### Crystals that contain oxygen, with calculated band gap and formation energy

Using Quantum ESPRESSO and PBEsol, the band gap and formation energy were calculated for 9 crystals that contain oxygen. The results are tabulated below. The mean atomic mass requires no calculation beyond the chemical formula of each crystal.

```
crystal     structure  band gap (eV)  formation energy (eV/atom)  mean atomic mass (u)
ScCuSn2O6        Pmm2          0.000                       -1.76                  44.2
La2AlFeO6      P4/mmm          0.000                       -2.93                  45.7
NbVO4          I4_1md          0.000                       -2.59                  34.6
TiV3O8           P2/m          0.000                       -2.61                  27.4
W3MoO12        P4/mmm          0.227                       -2.10                  52.5
Zr2HfTiSO7         C2          1.898                       -3.04                  46.1
Y2TeO6            R-3          3.080                       -2.44                  44.6
Ba3Zr2SnO9      P-3m1          3.909                       -3.02                  57.1
Hf2SiGeO8          C2          4.693                       -2.79                  48.8
```

Crystals with a larger band gap tend to have a higher mean atomic mass as well, although the trend is not without exceptions. Y2TeO6 and W3MoO12 run counter to this tendency. Y2TeO6 has the larger band gap of the two, 3.080 eV against 0.227 eV, but a lower mean atomic mass, 44.6 u against 52.5 u.